The table below lists the elastic constant C11, longitudinal speed of sound and maximum zone-centre phonon frequency without LO shift of 6 crystals of space group P-6m2 that contain oxygen, calculated with SevenNet-l3i5+D3(BJ) in SevenNet 0.13.0.

| crystal | C11 (GPa) | longitudinal speed of sound (km/s) | max. phonon at Γ, no LO shift (cm⁻¹) |
|---|---|---|---|
| KCdHCO3 | 81 | 4.52 | 1429.2 |
| KCdCClO3 | 89 | 4.50 | 1380.9 |
| Ga2InCuO4 | 203 | 5.36 | 704.6 |
| YSc2AlO6 | 250 | 7.63 | 800.7 |
| AlGaIn2O6 | 267 | 6.76 | 691.7 |
| Sc2AlInO6 | 270 | 7.53 | 763.6 |

Crystals with a higher longitudinal speed of sound tend to have a higher elastic constant C11 as well, although the trend is not without exceptions. One departure from the trend concerns KCdHCO3 and KCdCClO3. With 4.52 km/s against 4.50 km/s, KCdHCO3 has the higher longitudinal speed of sound, but its elastic constant C11 (81 GPa) is lower than that of KCdCClO3 (89 GPa). YSc2AlO6 shows the highest longitudinal speed of sound in the set, 7.63 km/s, while the lowest longitudinal speed of sound, 4.50 km/s, is found for KCdCClO3.